This table gives the density of states near the Fermi level and maximum atomic spin moment of 17 crystals of space group Pmm2. Every value was computed with PBEsol using GPAW.

| crystal | DOS within 0.2 eV of the Fermi level (states/eV per atom) | max. spin moment of an atom (μB) |
|---|---|---|
| ScTiCu2 | 0.90 | 0.2 |
| TiAlAg6 | 0.48 | 0.3 |
| ScTiSb2O6 | 0.27 | 0.3 |
| Cr2WMoN4 | 0.63 | 0.9 |
| Co5Re3 | 1.00 | 1.3 |
| Co3Ni2Cu3 | 1.16 | 1.6 |
| CoNiRu | 1.28 | 1.6 |
| CoNi2Pd | 1.40 | 1.8 |
| Co3Ni2Pd3 | 1.21 | 1.9 |
| Fe4Te3S | 0.73 | 2.0 |
| Fe4Co3Ni | 1.13 | 2.5 |
| MnCoAs | 0.64 | 2.6 |
| Fe2CoPt2Ir3 | 1.07 | 2.8 |
| Fe2Co2Ni3Pd | 0.74 | 2.9 |
| TiMnZnPb | 0.83 | 2.9 |
| MnCoCu5Pd | 0.62 | 3.1 |
| MnFeCo2Pt4 | 0.90 | 3.4 |

Among all entries, MnFeCo2Pt4 shows the largest maximum atomic spin moment (3.4 μB) and ScTiCu2 the smallest (0.2 μB). Between maximum atomic spin moment and density of states near the Fermi level, the table shows no evident link.